The effective electron mass and band gap of crystals of two elements

The table lists the effective electron mass and band gap of 7 crystals of two elements, calculated with r2SCAN+D3(BJ) in the unnamed plane-wave code.

```
crystal,structure,electron mass (mₑ),band gap (eV)
Sn2O3,C2/m,0.4,1.57
ThSe3,P2_1/m,0.4,1.52
In2O3,R-3c,0.2,1.85
SiS2,Ibam,0.9,3.13
BeCl2,Ibam,0.6,7.06
Sb2Te3,R-3m,0.1,0.31
InS,R-3m,0.2,1.18
```

No crystal in the table has a band gap above that of BeCl2, which is 7.06 eV, and none has one below that of Sb2Te3, which is 0.31 eV. The band gap mostly follows the effective electron mass: crystals with a larger effective electron mass generally show a larger band gap. An exception can be seen in ThSe3 and In2O3. With an effective electron mass of 0.4 mₑ against 0.2 mₑ, ThSe3 has the larger effective electron mass, and still its band gap is smaller: 1.52 eV against 1.85 eV for In2O3.